The mean nearest-neighbour distance and electron affinity given here for 10 films with (110) faces are results of PBE calculations carried out with Quantum ESPRESSO.

| crystal | crystal structure | film | mean nearest-neighbour distance (Å) | electron affinity (eV) |
|---|---|---|---|---|
| RbAu(110) | CsCl type | 8.9 Å | 3.593 | 2.81 |
| SrTe(110) | rock salt | 4.8 Å | 3.172 | 2.40 |
| InSb(110) | zinc blende | 18.8 Å | 2.860 | 4.26 |
| CdF2(110) | fluorite | 7.7 Å | 2.311 | 4.68 |
| SnPbO2(110) | Imma | 5.9 Å | 2.185 | 3.21 |
| Si5Te2S8(110) | – | 10 Å, Te at the surface | 2.169 | 4.15 |
| ScN(110) | rock salt | 12.8 Å | 2.147 | 3.11 |
| NbN(110) | I4_1md | 7.2 Å | 2.140 | 2.69 |
| TiO2(110) | rutile | 13.1 Å | 1.875 | 5.26 |
| AlN(110) | zinc blende | 7.8 Å | 1.853 | 3.18 |

The largest electron affinity in the table is found for TiO2(110) (5.26 eV), the smallest for SrTe(110) (2.40 eV). No clear relation between the mean nearest-neighbour distance and the electron affinity is seen in this table. The mean nearest-neighbour distance of Si5Te2S8(110) (2.169 Å) is close to that of NbN(110) (2.140 Å), while the electron affinity differs markedly: 4.15 eV against 2.69 eV.